**Results: volume per atom and formation energy of crystals of space group I4/mmm**

The table below lists the volume per atom and formation energy of 10 crystals of space group I4/mmm, as calculated with MACE-MPA-0 in MACE.

| crystal | volume per atom (Å³) | formation energy (eV/atom) |
|---|---|---|
| Al3Fe4 | 12.649 | -0.2208 |
| HfV3N4 | 9.546 | -1.1709 |
| TaCr2W2 | 14.880 | 0.0485 |
| Ga2SeO2 | 13.892 | -1.0539 |
| LaOs2Si2 | 18.191 | -0.7129 |
| Zn2Cd3O5 | 12.378 | -1.2230 |
| Ru2MoSi6 | 13.158 | -0.3199 |
| ScCu2 | 15.203 | -0.2542 |
| Hf2TiN3 | 11.109 | -1.7951 |
| Al4In | 18.404 | 0.0926 |

In general, the formation energy is higher where the volume per atom is larger. This does not hold for LaOs2Si2 compared with Al3Fe4. With a larger volume per atom, 18.191 Å³ versus 12.649 Å³, LaOs2Si2 nonetheless has a lower formation energy, -0.7129 eV/atom versus -0.2208 eV/atom. For LaOs2Si2 and Al4In, the volumes per atom agree closely (18.191 Å³ and 18.404 Å³), while the formation energy is -0.7129 eV/atom for the first and 0.0926 eV/atom for the second. The lowest formation energy was calculated for Hf2TiN3, -1.7951 eV/atom, whereas Al4In reaches the highest formation energy in the set, 0.0926 eV/atom.